### Calculated Fermi velocity, mean nearest-neighbour distance, formation energy and density of states near the Fermi level of crystals that contain tungsten

Each of the 9 crystals that contain tungsten in the table was calculated with PBEsol using VASP, and the columns give their Fermi velocity, mean nearest-neighbour distance, formation energy and density of states near the Fermi level.

```
crystal  structure  mean Fermi velocity (×10⁵ m/s)  mean nearest-neighbour distance (Å)  formation energy (eV/atom)  DOS within 0.2 eV of the Fermi level (states/eV per atom)
HfWC          P3m1                             2.2                               2.1720                      -0.467                                                      0.359
TaWC2       P4/mmm                             8.5                               2.1968                      -0.232                                                      0.391
NbWCN        P-6m2                             5.1                               2.0746                      -0.435                                                      0.454
NiWSi2      P4/mmm                             4.8                               2.5432                      -0.214                                                      0.461
CrWN2         R-3m                             4.4                               2.0805                      -0.312                                                      0.543
TaWC2         Imm2                             3.4                               2.1925                      -0.237                                                      0.569
CoNiIrW       Pmmm                             2.5                               2.5722                      -0.124                                                      0.728
HfWB          P3m1                             3.4                               2.2259                      -0.234                                                      0.779
TiCu2W      P4/mmm                             3.4                               2.6771                       0.160                                                      1.027
```

As a rule, though not always, a crystal with a larger mean nearest-neighbour distance also has a higher formation energy. An exception is found in HfWC and NbWCN, where the crystal with the larger mean nearest-neighbour distance, HfWC (2.1720 Å against 2.0746 Å), has the lower formation energy, -0.467 eV/atom against -0.435 eV/atom. Of the crystals listed, TiCu2W has the largest mean nearest-neighbour distance, 2.6771 Å, and NbWCN the smallest, 2.0746 Å.